Elastic constant C33, Young's modulus and elastic constant C11 of crystals of space group I4_1md

The elastic constant C33, Young's modulus and elastic constant C11 given here for 15 crystals of space group I4_1md are results of MACE-MPA-0 calculations run in MACE.

| crystal | C33 (GPa) | Young's modulus (GPa) | C11 (GPa) |
|---|---|---|---|
| VMoB2 | 476 | 477.0 | 561.70 |
| NbP | 296 | 277.0 | 364.97 |
| HfVO4 | 342 | 231.2 | 388.51 |
| W2Si3Ge | 562 | 440.3 | 557.90 |
| HfGeO4 | 424 | 238.3 | 356.11 |
| LaTiSi | 112 | 63.0 | 83.48 |
| MoAs | 207 | 221.7 | 310.79 |
| TiSiO4 | 565 | 354.3 | 465.92 |
| TiS | 241 | 207.2 | 278.13 |
| TiRuO4 | 323 | 202.6 | 389.84 |
| Ba2Te3 | 52 | 31.8 | 58.75 |
| TaS | 318 | 305.8 | 480.06 |
| WAs | 238 | 225.9 | 350.44 |
| TaAs | 276 | 321.1 | 377.66 |
| IrSnO4 | 352 | 196.5 | 339.77 |

Of all entries, VMoB2 has the highest Young's modulus (477.0 GPa) and Ba2Te3 the lowest Young's modulus (31.8 GPa). The Young's modulus and the elastic constant C11 tend to rise together across the table. HfGeO4 and TiRuO4 are one exception to this tendency: HfGeO4 has the higher Young's modulus (238.3 GPa against 202.6 GPa), yet its elastic constant C11 is lower (356.11 GPa against 389.84 GPa).